### Gallium-doped crystals: substitution energy, distance to the site's neighbours and change in volume per atom

This section reports calculated substitution energy, distance to the site's neighbours and change in volume per atom for 15 gallium-doped crystals. All values come from MACE-MPA-0 calculations carried out in MACE.

| crystal | crystal structure | defect | substitution energy (eV) | mean distance to neighbours (Å) | change in volume (%) |
|---|---|---|---|---|---|
| Al2O3 | C2/m | Ga-doped, cell of 30 atoms | 2.854 | 1.85 | 0.84 |
| ZrHfSi2O8 | I-4 | Ga-doped, cell of 24 atoms | 4.300 | 1.87 | 3.31 |
| Zn3AlInO6 | R3m | Ga-doped, cell of 44 atoms | -0.573 | 1.91 | -0.04 |
| SiGe | P2_1 | Ga-doped, cell of 32 atoms | 0.145 | 2.44 | 0.56 |
| Si2Ge3Sn | Cm | Ga-doped, cell of 24 atoms | -0.254 | 2.44 | -1.91 |
| Ge7Sn | Cm | Ga-doped, cell of 32 atoms | -0.118 | 2.47 | -1.36 |
| MgAlB4 | Immm | Ga-doped, cell of 24 atoms | 1.613 | 2.48 | 2.31 |
| MnZn | CsCl type | Ga-doped, cell of 32 atoms | -0.390 | 2.60 | -0.06 |
| Co3RhSi4 | R3 | Ga-doped, cell of 32 atoms | 0.525 | 2.63 | 0.73 |
| WSi2 | I4/mmm | Ga-doped, cell of 27 atoms | 0.896 | 2.64 | 0.54 |
| W3Si5Ge | Imm2 | Ga-doped, cell of 27 atoms | 0.855 | 2.66 | 0.62 |
| Zn4BeTe4Se | R3m | Ga-doped, cell of 30 atoms | 0.654 | 2.67 | -0.55 |
| ZnCuAgSnTe4 | I-4 | Ga-doped, cell of 40 atoms | 0.200 | 2.71 | 0.37 |
| CaAl2 | cubic Laves | Ga-doped, cell of 24 atoms | -0.227 | 2.82 | -0.26 |
| Al4CuPt | I422 | Ga-doped, cell of 24 atoms | 0.243 | 3.00 | 0.05 |

The highest substitution energy in the table belongs to Ga-doped ZrHfSi2O8 (4.300 eV). The lowest substitution energy belongs to Ga-doped Zn3AlInO6 (-0.573 eV). There is a general tendency for the change in volume per atom to be larger where the substitution energy is higher, although the pattern is not strict.

One departure from the trend involves Ga-doped Ge7Sn and Ga-doped Zn3AlInO6. The substitution energy is -0.118 eV for Ga-doped Ge7Sn and -0.573 eV for Ga-doped Zn3AlInO6, whereas the change in volume per atom is -1.36 % and -0.04 % respectively, so the change in volume per atom of Ga-doped Ge7Sn is smaller despite its higher substitution energy. Among the crystals that contain oxygen, 3 in all, the mean substitution energy comes to 2.194 eV, whereas the other entries give a mean of 0.345 eV. All defects are taken as neutral, with energies referred to exchange of atoms with the pure elements.